# Maximum atomic spin moment, maximum shift of a host atom and density of states near the Fermi level, point defects in crystals that contain cobalt

Calculated maximum atomic spin moment, maximum shift of a host atom and density of states near the Fermi level of 15 point defects in crystals that contain cobalt. Method PBEsol, program unnamed.

| crystal | crystal structure | defect | max. spin moment of an atom (μB) | max. shift of a host atom (Å) | DOS within 0.4 eV of the Fermi level (states/eV per atom) |
|---|---|---|---|---|---|
| FeCoB | Fmmm | Co-on-Fe antisite, cell of 36 atoms | 1.85 | 0.0 | 0.9 |
| GaFe3Co4 | P4/mmm | Ga-on-Fe antisite (site 3 of 3), cell of 32 atoms | 2.79 | 0.0 | 0.6 |
| AlCo | C2/m | Co-on-Al antisite, cell of 36 atoms | 1.42 | 0.0 | 0.8 |
| MnCo4Ni3 | P-4m2 | Ni vacancy (next to 8 Co, 2 Mn and 2 Ni), cell of 31 atoms | 2.77 | 0.1 | 1.3 |
| AlCoCu2 | R-3m | Al vacancy, cell of 35 atoms | 1.64 | 0.1 | 0.7 |
| Fe9CoPt2 | P2/m | Fe vacancy (site 6 of 6), cell of 23 atoms | 2.84 | 0.1 | 0.9 |
| ZrTiCoSi2 | I-4m2 | Si-on-Ti antisite, cell of 25 atoms | 0.73 | 0.1 | 0.8 |
| Th2Co17 | R-3m | Co vacancy (site 3 of 4), cell of 37 atoms | 1.63 | 0.1 | 1.2 |
| NbAlCo2 | Heusler | H interstitial, cell of 33 atoms | 1.02 | 0.2 | 0.6 |
| CoAg | R-3m | Co vacancy, cell of 31 atoms | 1.83 | 0.2 | 1.1 |
| Al2Co3GeO8 | Imm2 | Co vacancy (4-fold site), cell of 27 atoms | 2.16 | 0.2 | 0.4 |
| HfCoNiSi2 | I-4m2 | Ni vacancy, cell of 24 atoms | 0.00 | 0.3 | 0.6 |
| TiTa2NbCo8 | P3m1 | Ta vacancy (next to 12 Co, 3 Nb and 1 Ti), cell of 35 atoms | 0.65 | 0.3 | 1.4 |
| CoRu2Sn | Heusler | Ru-on-Sn antisite, cell of 32 atoms | 1.61 | 0.3 | 1.4 |
| CrCoS2Br2 | – | Co vacancy, sheet, cell of 35 atoms | 2.50 | 0.3 | 0.4 |

For the Ga-on-Fe antisite in GaFe3Co4 and the Ni vacancy in MnCo4Ni3, maximum atomic spin moment is nearly equal at 2.79 μB and 2.77 μB, yet density of states near the Fermi level is 0.6 states/eV per atom and 1.3 states/eV per atom. Here, knowing maximum atomic spin moment says little about density of states near the Fermi level. The 4 crystals that contain aluminium have a mean density of states near the Fermi level of 0.6 states/eV per atom, the others 1.0 states/eV per atom.